I ran LDA calculations in GPAW for 6 crystals of two elements. The table gives their effective electron mass and band gap. The geometries come from an earlier relaxation with rev-vdW-DF2. That is not the method behind the values here. Mean atomic mass needs no calculation here. The formula alone gives it.

| crystal | electron mass (mₑ) | mean atomic mass (u) | band gap (eV) |
|---|---|---|---|
| GeF2 (P2_12_12_1) | 1.2 | 36.9 | 3.9 |
| BN (P-6m2) | 0.8 | 12.4 | 4.2 |
| WTe2 (P6_3/mmc) | 0.4 | 146.3 | 0.8 |
| WS2 (P6_3/mmc) | 0.5 | 82.7 | 0.9 |
| AuBr3 (P2_1/c) | 0.9 | 109.2 | 0.4 |
| HfCl4 (P2/c) | 2.5 | 64.1 | 3.7 |

Crystals with a higher mean atomic mass mostly have a smaller band gap. It is a tendency, not a strict rule. WTe2 is one case that doesn't fit. Its mean atomic mass of 146.3 u is higher than the 109.2 u of AuBr3. Its band gap of 0.8 eV is larger than the 0.4 eV of AuBr3. The largest band gap belongs to BN, with 4.2 eV. The smallest belongs to AuBr3, with 0.4 eV.